What the table holds is the ionisation energy, minimum direct gap, mean nearest-neighbour distance and surface energy of 12 films that contain cadmium, and every value comes from a PBEsol calculation run in the unnamed code.

```
crystal,crystal structure,film,ionisation energy (eV),minimum direct gap (eV),mean nearest-neighbour distance (Å),surface energy (J/m²)
CdSnO3(11-20),R-3,11.0 Å,6.9,1.125,2.07,1.21
MgCdSeS(11-20),P3m1,4.2 Å,6.4,2.773,2.43,0.38
CdAg2SiS4(100),I-42m,11.0 Å,6.2,1.385,2.24,0.68
Zn2Cd2HgS5(11-20),R3m,4.0 Å,5.9,2.116,2.34,0.30
MgZn2Cd3O6(10-10),P31m,10.1 Å,5.9,0.940,1.98,0.74
ZnCdSe2(11-20),P3m1,8.2 Å,5.8,1.767,2.45,0.29
Mg2Cd3Te3Se2(010),Cm,4.5 Å,5.7,2.331,2.60,0.30
MgCdTe2(11-20),P3m1,9.1 Å,5.7,2.066,2.75,0.28
CdTe(11-20),wurtzite,4.6 Å,5.6,2.286,2.73,0.22
ZnCdHg4Se6(010),Cm,12.8 Å,5.4,0.506,2.54,0.20
CdPbSeS(11-20),R3m,6.3 Å,5.4,1.751,2.59,0.33
Cd2SeS(110),P4/mmm,5.5 Å,5.3,1.580,2.65,0.27
```

As a rough rule in this table, a higher ionisation energy goes along with a higher surface energy, with some exceptions. Not every pair fits. With 5.8 eV, ZnCdSe2(11-20) has a higher ionisation energy than CdPbSeS(11-20) (5.4 eV), and still its surface energy of 0.29 J/m² is lower than that of CdPbSeS(11-20), 0.33 J/m². If we look down the ionisation energy column, CdSnO3(11-20) has the highest ionisation energy, 6.9 eV, while Cd2SeS(110) has the lowest ionisation energy, 5.3 eV.